Below are 9 crystals of space group Pm that contain phosphorus. For each one, the table shows the lattice parameter b, formation energy and volume per atom that come out of our LDA calculations in SIESTA 5.4.2.

```
crystal     b (Å)  formation energy (eV/atom)  volume per atom (Å³)
Ga2In2As3P  4.087                       -0.27                24.302
AlGaSbP     4.078                       -0.25                24.006
Al2Ga2SbP3  3.961                       -0.36                21.952
Al2Ga2As3P  3.957                       -0.43                21.890
Ga2Sb2As3P  3.905                       -0.05                25.409
Al3Ga2InP6  3.892                       -0.46                20.825
ZrHfNiP     3.558                       -1.08                15.647
ZrHfCoP     3.556                       -1.05                15.571
Ta3Ru3P2    3.421                       -0.36                14.661
```

The lattice parameter b runs from 3.421 Å for Ta3Ru3P2 up to 4.087 Å for Ga2In2As3P. If we compare any two crystals, the one with the larger volume per atom most often has the larger lattice parameter b as well. One exception shows up with Ga2Sb2As3P and AlGaSbP: Ga2Sb2As3P has the larger volume per atom (25.409 Å³ against 24.006 Å³), and still its lattice parameter b is smaller, 3.905 Å against 4.078 Å. If we split the table, the 6 crystals that contain gallium average 3.980 Å in lattice parameter b, while the rest average 3.512 Å.